# Crystals that contain boron: minimum direct gap and effective hole mass

Using GPAW 26.7.0 at the GLLB-SC level, we obtained the minimum direct gap and effective hole mass of 8 crystals that contain boron, as listed below. Structural relaxation had been carried out beforehand with PBE. The column of mean atomic masses follows from the composition alone and required no calculation.

| crystal | structure | mean atomic mass (u) | minimum direct gap (eV) | hole mass (mₑ) |
|---|---|---|---|---|
| GaBP2 | P3m1 | 35.62 | 1.369 | 0.3 |
| AlB2P3 | P3m1 | 23.59 | 1.958 | 0.4 |
| ScBN2 | Pna2_1 | 20.95 | 3.619 | 1.1 |
| B6As | R-3m | 19.97 | 3.659 | 0.7 |
| B6P | R-3m | 13.69 | 3.824 | 0.6 |
| YAl4BN6 | P3m1 | 24.31 | 4.272 | 1.0 |
| Al5BN6 | P3m1 | 19.15 | 5.988 | 0.8 |
| BN | wurtzite | 12.41 | 10.812 | 0.7 |

BN shows the largest minimum direct gap in the set, 10.812 eV, and GaBP2 the smallest, 1.369 eV. Across the table, minimum direct gap and mean atomic mass broadly move in opposite directions. Exceptions do occur. YAl4BN6 has a larger minimum direct gap than ScBN2 (4.272 eV against 3.619 eV), yet its mean atomic mass is higher (24.31 u against 20.95 u). Averaged over the 4 crystals that contain nitrogen, the minimum direct gap is 6.173 eV. The remaining ones average 2.702 eV.